Below are 11 magnesium-doped crystals with their substitution energy, change in volume per atom and density of states near the Fermi level, each calculated in VASP 6.6.1 using r2SCAN.

| crystal | crystal structure | defect | substitution energy (eV) | change in volume (%) | DOS within 0.4 eV of the Fermi level (states/eV per atom) |
|---|---|---|---|---|---|
| In | I4/mmm | Mg-doped, cell of 27 atoms | -0.16 | -0.818 | 0.4 |
| Zr5Pb3 | P6_3/mcm | Mg-doped, cell of 32 atoms | 1.34 | -0.336 | 0.6 |
| Pt | fcc | Mg-doped, cell of 27 atoms | -2.76 | -0.205 | 1.3 |
| ScIr2 | cubic Laves | Mg-doped, cell of 24 atoms | 1.63 | -0.188 | 0.7 |
| Rh | fcc | Mg-doped, cell of 27 atoms | -0.70 | 0.398 | 1.3 |
| Au2PbP2 | Cmcm | Mg-doped, cell of 30 atoms | -0.09 | 0.603 | 0.3 |
| Li2CuP | P6_3/mmc | Mg-doped, cell of 32 atoms | 0.97 | 0.617 | 0.1 |
| Al3Ga3PN5 | P3m1 | Mg-doped, cell of 36 atoms | 0.65 | 0.706 | 0.0 |
| TiCrB4 | P6/mmm | Mg-doped, cell of 24 atoms | 3.10 | 0.830 | 0.3 |
| AgSbTe2 | R-3m | Mg-doped, cell of 28 atoms | -1.30 | 0.840 | 0.2 |
| Si3C | R3m | Mg-doped, cell of 28 atoms | -1.35 | 1.271 | 0.1 |

The change in volume per atom ranges from -0.818 % for Mg-doped In to 1.271 % for Mg-doped Si3C. A larger change in volume per atom mostly comes with a lower density of states near the Fermi level. Not every pair follows the rule. The change in volume per atom of Mg-doped Rh is larger than that of Mg-doped In, 0.398 % against -0.818 %, yet its density of states near the Fermi level, 1.3 states/eV per atom, is higher than that of Mg-doped In, 0.4 states/eV per atom.